Below you'll find 20 films with (110) faces with their surface energy and mean nearest-neighbour distance. These are calculated values. The method was SevenNet-l3i5, run in SevenNet.

```
crystal	crystal structure	film	surface energy (J/m²)	mean nearest-neighbour distance (Å)
SiO2(110)	I-4	6.3 Å	1.61	1.5906
Mg2ZnSnO4(110)	I4mm	4.3 Å	0.29	2.0198
NbC(110)	rock salt	9.4 Å	2.43	2.1707
Zr2CO(110)	P4/mmm	9.2 Å	1.16	2.2680
NiPdSi2(110)	Pmm2	9.1 Å	0.80	2.3350
NiMoSi(110)	half-Heusler	4.0 Å	1.94	2.3419
NiCu2(110)	fluorite	11.3 Å	1.22	2.3660
LiBeCuIr(110)	F-43m	5.9 Å	1.33	2.3684
TaNiSi(110)	half-Heusler	4.0 Å	1.93	2.3926
AlFe3(110)	Fm-3m	6.1 Å	1.74	2.4341
Cr2In(110)	I4/mmm	6.4 Å	1.60	2.4779
LiCl(110)	rock salt	16.1 Å	0.30	2.4849
ZnNi(110)	P4/mmm	9.6 Å	1.45	2.5024
MnAl2Ni(110)	P4/mmm	9.9 Å	1.65	2.5066
HfNiGe(110)	half-Heusler	12.3 Å	1.57	2.5111
PtRu2(110)	C2/m	7.8 Å	2.39	2.5607
AlPt(110)	P4/mmm	6.8 Å	1.13	2.6476
W(110)	bcc	4.5 Å	3.37	2.6880
LiGaAg2(110)	Heusler	9.0 Å	0.65	2.7489
ZrRu(110)	CsCl type	13.7 Å	1.84	2.7868
```

The mean nearest-neighbour distance of ZrRu(110) is the largest here, 2.7868 Å. The mean nearest-neighbour distance of SiO2(110) is the smallest, 1.5906 Å. Surface energy and mean nearest-neighbour distance don't seem to be related here in any clear way.